Calculated net spin moments per atom of crystals of space group I4/mmm

The table lists the net spin moments per atom of 8 crystals of space group I4/mmm, which we calculate with r2SCAN in Quantum ESPRESSO. The structures come from a prior relaxation with PBEsol. The column for the mean atomic mass follows from each formula and needs no calculation.

| crystal | net moment per atom (μB) | mean atomic mass (u) |
|---|---|---|
| LaCo2P2 | 0.25 | 64 |
| YFe2B2 | 0.42 | 44 |
| Fe2NiPt | 1.79 | 91 |
| SrCo2P2 | 0.20 | 53 |
| Fe2PdPt | 1.80 | 103 |
| MnP4 | 0.50 | 36 |
| CoNiPt2 | 0.97 | 127 |
| CrN | 0.00 | 33 |

Crystals with a higher mean atomic mass mostly have a larger net spin moment per atom as well. A comparison of LaCo2P2 and MnP4 runs against this tendency. LaCo2P2 has the higher mean atomic mass of the two (64 u against 36 u), while its net spin moment per atom (0.25 μB) is smaller than that of MnP4 (0.50 μB). Grouping the 3 crystals that contain platinum gives a mean net spin moment per atom of 1.52 μB. Outside this group the mean is 0.27 μB.